This report covers 6 crystals of the CsCl type. Their density of states near the Fermi level and Fermi velocity were obtained from WC calculations carried out in FLEUR MaX-R8.1 and are given in the following table. The structures used here were relaxed beforehand with PBE. The mean atomic mass is included for reference. It is obtained from the formula and does not depend on the calculations.

| crystal | mean atomic mass (u) | DOS within 0.2 eV of the Fermi level (states/eV per atom) | mean Fermi velocity (×10⁵ m/s) |
|---|---|---|---|
| TaRu | 141.0 | 1.56 | 3.02 |
| ZnAg | 86.6 | 0.25 | 14.00 |
| ZnCu | 64.5 | 0.25 | 13.38 |
| LiAg | 57.4 | 0.30 | 10.01 |
| TiCo | 53.4 | 0.98 | 3.23 |
| CoSi | 43.5 | 0.88 | 2.53 |

In general, the higher the Fermi velocity, the lower the density of states near the Fermi level, with some exceptions. The comparison of TaRu with CoSi runs against this tendency. Although the Fermi velocity of TaRu is higher, at 3.02 ×10⁵ m/s compared with 2.53 ×10⁵ m/s, its density of states near the Fermi level of 1.56 states/eV per atom is higher than the 0.88 states/eV per atom of CoSi.